Below are the density and bulk modulus of 9 crystals that contain titanium. All values were calculated with PBE using the unnamed plane-wave code.

| crystal | density (g/cm³) | bulk modulus (GPa) |
|---|---|---|
| BaSrHfTiO6 (Pmmm) | 6.7 | 161 |
| ZrHfTiGeO8 (I-4) | 6.6 | 202 |
| Ti2AlGa (Pmmm) | 5.0 | 116 |
| Sr2ZrTiO6 (Amm2) | 5.0 | 123 |
| Hf3TiSe8 (Pmm2) | 5.6 | 13 |
| ZrTiZn2O6 (C2/m) | 4.7 | 131 |
| TiNb (CsCl type) | 6.7 | 136 |
| ZrTi2Pb3O9 (P-3m1) | 7.9 | 118 |
| HfTiSi2O8 (I-4m2) | 5.4 | 210 |

At the top end of the density column is ZrTi2Pb3O9 (7.9 g/cm³), and at the bottom end is ZrTiZn2O6 (4.7 g/cm³). Put side by side, the density and bulk modulus values show no clear pattern.